Listed below are the mean nearest-neighbour distance, band gap and formation energy of 11 crystals that contain lead, as obtained from calculations at the r2SCAN level with VASP.

```
crystal         structure  mean nearest-neighbour distance (Å)  band gap (eV)  formation energy (eV/atom)
Ba4Hf5PbO15        P4/mmm                               2.2458           3.98                       -3.57
Li2SnPbO4           P-6m2                               2.1136           0.00                       -1.58
Pb6SeS5             P-6m2                               2.9170           1.60                       -0.57
Sn2Pb3Se5            C2/m                               3.0246           0.18                       -0.57
Cd3Pb9Te6Se4S2       C2/m                               3.0369           0.82                       -0.56
SrCa3Pb12           Im-3m                               3.4629           0.00                       -0.42
CaSn2Pb            P4/mmm                               3.3955           0.00                       -0.36
InPbBiTe4           I-4m2                               3.0136           0.00                       -0.24
Si4Ge4SnPb3            Cm                               2.4870           0.00                        0.21
Ge11Pb5              P3m1                               2.5846           0.00                        0.23
SiPb3               P-6m2                               3.0253           0.00                        0.37
```

On the whole, a higher formation energy is accompanied by a smaller band gap. Cd3Pb9Te6Se4S2 and Li2SnPbO4 go against this tendency. Cd3Pb9Te6Se4S2 has the higher formation energy of the two (-0.56 eV/atom against -1.58 eV/atom). Yet its band gap is larger: 0.82 eV against 0.00 eV. SiPb3 shows the highest formation energy in the set, 0.37 eV/atom, while the lowest formation energy, -3.57 eV/atom, is found for Ba4Hf5PbO15.